The table reports defect formation energy and gap between filled and empty levels for 12 point defects in crystals that contain tungsten. These values were not measured but calculated, with PBE+D3(BJ) in GPAW 26.7.0.

```
crystal     crystal structure                                                                                defect  defect formation energy (eV)  gap between filled and empty levels (eV)
W2Mo2TeSe7               P3m1                                             W vacancy (site 2 of 2), cell of 35 atoms                         4.897                                      0.00
WMoSe2S2                   Cm                             Mo-on-W antisite (next to 2 S and 4 Se), cell of 24 atoms                        −0.322                                      0.73
W3MoTe4Se4                 Cm                                   W vacancy (next to 5 Se and 1 Te), cell of 23 atoms                         4.133                                      0.00
WMo3Se2S6               P-6m2                                      S-on-Mo antisite (site 2 of 2), cell of 36 atoms                         5.627                                      0.00
W3Se2S4                  P3m1                                      Se-on-S antisite (site 4 of 4), cell of 36 atoms                         0.590                                      0.72
W2MoSe2S4                  Cm                                   Se vacancy (next to 1 Mo and 2 W), cell of 26 atoms                         2.853                                      0.49
WSeS                    P-3m1                                             S vacancy (site 1 of 2), cell of 35 atoms                         3.716                                      0.27
WMoTe2S2                 P3m1                                     Te-on-S antisite (next to 3 Mo), cell of 24 atoms                         1.179                                      0.37
W2Se3S                   P3m1                                      S-on-W antisite (next to 6 Se), cell of 24 atoms                         4.541                                      0.00
WMoTeS3                  P3m1                                                   Te-on-Mo antisite, cell of 24 atoms                         4.550                                      0.00
WMoSe4                  P-6m2  Se vacancy (next to 3 W), −1.6% biaxial strain in the (0001) plane, cell of 23 atoms                         2.954                                      0.66
WMo3Se4S4                P3m1                                            Se vacancy (site 3 of 4), cell of 35 atoms                         2.913                                      0.32
```

The crystals the Se vacancy in WMoSe4 and the Se vacancy in WMo3Se4S4 have nearly the same defect formation energy (2.954 eV and 2.913 eV) but clearly different gaps between filled and empty levels (0.66 eV and 0.32 eV). Across the table, a higher defect formation energy mostly coincides with a smaller gap between filled and empty levels. One deviation is seen for the Se vacancy in WMoSe4 compared with the Te-on-S antisite in WMoTe2S2: the defect formation energy is higher for the Se vacancy in WMoSe4 (2.954 eV) than for the Te-on-S antisite in WMoTe2S2 (1.179 eV), whereas the gap between filled and empty levels of the Se vacancy in WMoSe4 (0.66 eV) is larger than that of the Te-on-S antisite in WMoTe2S2 (0.37 eV). Averaged over the 4 crystals that contain tellurium, the gap between filled and empty levels is 0.09 eV. For the other crystals, the average is 0.40 eV.

The defects are treated as neutral, and their energies refer to atoms exchanged with the pure elements.